The table below lists the volume per atom and bulk modulus of 9 crystals that contain silicon, which we calculate with PET-MAD-S 1.6 in UPET.

\begin{tabular}{lrrr}
\hline
crystal & structure & volume per atom (Å³) & bulk modulus (GPa) \\
\hline
Ba4Mg2In2Si3Ge & Fmm2 & 30.75 & 40 \\
ZrSi3Ge4 & Pm & 19.43 & 85 \\
Si6GeSn3C2 & P3 & 19.19 & 93 \\
TiNbSi2 & P4/mmm & 16.52 & 129 \\
HfWSi4 & F222 & 14.50 & 157 \\
Ti3NbSi8 & Cm & 14.27 & 133 \\
W2MoSi3Ge3 & C2 & 14.09 & 179 \\
Si2Ge3SnN8 & C2 & 11.23 & 213 \\
Si8GeSnC10 & P1 & 11.02 & 196 \\
\hline
\end{tabular}

Crystals with a larger volume per atom mostly have a lower bulk modulus. The tendency does not hold for HfWSi4 and Ti3NbSi8. With 14.50 Å³ against 14.27 Å³, HfWSi4 has the larger volume per atom, yet its bulk modulus (157 GPa) is higher than that of Ti3NbSi8 (133 GPa).

The calculations do not establish that each crystal can be made, and a few of them exist only on paper.